# Calculated net spin moment per atom, surface energy and density of states near the Fermi level for films with (100) faces

Calculated here with PBEsol in Quantum ESPRESSO 7.5: net spin moment per atom, surface energy and density of states near the Fermi level of 8 films with (100) faces, one row per crystal.

```
crystal        crystal structure    film  net moment per atom (μB)  surface energy (J/m²)  DOS within 0.2 eV of the Fermi level (states/eV per atom)
TiVO4(100)               P-42_1m   4.6 Å                      0.17                    0.8                                                      0.386
NbVO4(100)               P-42_1m   9.4 Å                      0.33                    1.1                                                      0.420
MnCoB2(100)               Pmn2_1   7.5 Å                      0.52                    3.4                                                      0.473
CaMnZn2(100)              P4/nmm   8.1 Å                      0.00                    0.3                                                      0.835
Fe2CoNi(100)               I-4m2   6.9 Å                      1.95                    2.8                                                      1.065
NiCu(100)                   C2/m  13.6 Å                      0.18                    2.4                                                      1.070
Co2NiPt3(100)               C2/m  19.6 Å                      0.91                    2.1                                                      1.187
Mn2Fe3(100)                 C2/m  11.5 Å                      1.93                    3.3                                                      1.202
```

MnCoB2(100) has the highest surface energy of the set, 3.4 J/m², while the lowest surface energy is that of CaMnZn2(100), 0.3 J/m². Set side by side, surface energy and net spin moment per atom mostly move in the same direction, a higher surface energy going with a larger net spin moment per atom. Not every pair follows the tendency. The surface energy of MnCoB2(100) is higher than that of Fe2CoNi(100) (3.4 J/m² versus 2.8 J/m²), while its net spin moment per atom of 0.52 μB is smaller than the 1.95 μB of Fe2CoNi(100). Averaged over the 3 crystals that contain cobalt, the surface energy is 2.8 J/m². The remaining crystals average 1.6 J/m².